The values in the table were not taken from experiment but calculated with mBJ in VASP: they gave the minimum direct gaps of 15 crystals that contain caesium. We took the crystal structures as previously relaxed with r2SCAN. Only the mean atomic mass was independent of the calculations, being fixed by the formula of each crystal.

```
crystal                     minimum direct gap (eV)  mean atomic mass (u)
CsSrCl3 (cubic perovskite)                    7.547                 65.38
Cs2RbBiF6 (Fm-3m)                             6.498                 67.43
CsBiF4 (R-3m)                                 5.862                 69.65
Cs2LiInCl6 (R-3m)                             4.785                 60.03
Cs2LiScCl6 (R-3m)                             4.631                 53.04
CsZnAs3O6 (R3)                                4.504                 47.19
Cs6S2ICl (P-6m2)                              3.968                102.39
Cs2GePbO4 (C2)                                3.646                 76.21
Cs2O (R-3m)                                   3.337                 93.94
CsTlCl3 (Fm-3m)                               1.940                 88.73
CsCuO (I4/mmm)                                1.816                 70.82
Cs3Sb (Fm-3m)                                 1.723                130.12
Cs3As (Fm-3m)                                 1.694                118.41
Cs3Bi (Fm-3m)                                 1.461                151.93
Cs2SnI6 (Fm-3m)                               0.804                127.33
```

- On the whole, the mean atomic mass was lower where the minimum direct gap was larger.
- Comparing Cs2RbBiF6 with CsZnAs3O6 gave a counterexample. The minimum direct gap of Cs2RbBiF6, 6.498 eV, was larger than that of CsZnAs3O6, 4.504 eV, whereas its mean atomic mass, 67.43 u, was higher than the 47.19 u found for CsZnAs3O6.
- We also recorded an exception for Cs6S2ICl against CsCuO. With minimum direct gap values of 3.968 eV and 1.816 eV, Cs6S2ICl was the one with the larger minimum direct gap, but its mean atomic mass (102.39 u) was higher than that of CsCuO (70.82 u).
- With only one element exchanged for its heavier group partner at each step, the minimum direct gap did not move consistently: Cs3As 1.694 eV, Cs3Sb 1.723 eV, Cs3Bi 1.461 eV.